Here you find 9 crystals that contain indium. For each of them, the Poisson's ratio and Young's modulus were calculated with PET-OMat-S in UPET, and the table shows the results.

| crystal | Poisson's ratio | Young's modulus (GPa) |
|---|---|---|
| Y2Sc5InN8 (Pm) | 0.2195 | 296.30 |
| Al2InB3SbAs5 (Cm) | 0.2414 | 116.98 |
| Ga3InSbP3 (Pmm2) | 0.2579 | 86.06 |
| AlGaInP3 (P3m1) | 0.2618 | 100.20 |
| ScAlIn2N4 (R3m) | 0.2635 | 263.62 |
| In3SbP2 (Imm2) | 0.2694 | 67.23 |
| In4SbAs2P (Amm2) | 0.2793 | 60.07 |
| TiIn6W (C2/m) | 0.3146 | 84.81 |
| InNi9Sn2 (P-6m2) | 0.4167 | 60.32 |

Of all crystals in the table, Y2Sc5InN8 has the highest Young's modulus (296.30 GPa), and In4SbAs2P has the lowest Young's modulus (60.07 GPa). Crystals with a higher Young's modulus tend to have a lower Poisson's ratio. One exception is ScAlIn2N4, whose Young's modulus of 263.62 GPa is higher than the 86.06 GPa of Ga3InSbP3, whilst its Poisson's ratio, 0.2635, is higher than 0.2579. A close Young's modulus does not mean a close Poisson's ratio. For In4SbAs2P, the Young's modulus is 60.07 GPa and the Poisson's ratio 0.2793, for InNi9Sn2 the Young's modulus is 60.32 GPa and the Poisson's ratio 0.4167. The 4 crystals that contain phosphorus have a mean Young's modulus of 78.39 GPa, the others one of 164.41 GPa.